Crystals that contain hafnium: minimum direct gaps

For 7 crystals that contain hafnium we calculated the minimum direct gaps with r2SCANh, using the unnamed code. The results are collected in the table below. Structural relaxation had been performed separately, using PBE, before the properties were calculated. It should be borne in mind that the mean atomic mass is determined by the formula and not by the calculations.

```json
[
  {"crystal": "HfPbO3 (I4/m)", "minimum direct gap (eV)": 3.54, "mean atomic mass (u)": 87},
  {"crystal": "HfTiPb2O6 (P4mm)", "minimum direct gap (eV)": 4.00, "mean atomic mass (u)": 74},
  {"crystal": "HfO2 (Pca2_1)", "minimum direct gap (eV)": 6.07, "mean atomic mass (u)": 70},
  {"crystal": "HfO2 (fluorite)", "minimum direct gap (eV)": 5.15, "mean atomic mass (u)": 70},
  {"crystal": "HfO2 (rutile)", "minimum direct gap (eV)": 5.39, "mean atomic mass (u)": 70},
  {"crystal": "HfO2 (P2_1/c)", "minimum direct gap (eV)": 5.53, "mean atomic mass (u)": 70},
  {"crystal": "Ba3HfTi2O9 (P4mm)", "minimum direct gap (eV)": 3.23, "mean atomic mass (u)": 55}
]
```

The data show no consistent trend linking the minimum direct gap to the mean atomic mass. At 6.07 eV, the minimum direct gap of HfO2 (Pca2_1) is the largest in the set. The smallest value, 3.23 eV, belongs to Ba3HfTi2O9.